### Calculated minimum direct gaps for crystals of space group Cmmm that contain oxygen

For 15 crystals of space group Cmmm that contain oxygen, the minimum direct gaps were calculated with HSE06 using VASP, and the results are collected in the table below. Each crystal structure was first relaxed with PBE, and the calculations were then performed on the relaxed structures. Note the mean atomic mass column: it comes straight from the formula rather than from the calculations.

```
crystal     mean atomic mass (u)  minimum direct gap (eV)
Sr2I2O                        89                     3.66
Ba3ZrHf2O9                    67                     5.14
Ta2O5                         63                     4.07
HfSnO4                        60                     3.84
La2YTaO7                      60                     4.73
La2ScTaO7                     56                     4.28
YTaO4                         56                     4.19
HfSn3O8                       55                     3.25
ZrSnO4                        46                     3.67
TaAlO4                        45                     3.36
MoTe2O9                       41                     2.44
VInO4                         38                     1.96
SnSiO4                        35                     3.63
VGaO4                         31                     1.72
Ti3GeO8                       29                     3.02
```

- Of the crystals in the table, Ba3ZrHf2O9 has the largest minimum direct gap (5.14 eV) and VGaO4 the smallest minimum direct gap (1.72 eV).
- On the whole, the minimum direct gap is larger where the mean atomic mass is higher.
- The trend does not hold everywhere. Compare Sr2I2O and La2ScTaO7, with a mean atomic mass of 89 u and 56 u respectively. Although Sr2I2O has the higher mean atomic mass, its minimum direct gap of 3.66 eV is smaller than the 4.28 eV found for La2ScTaO7.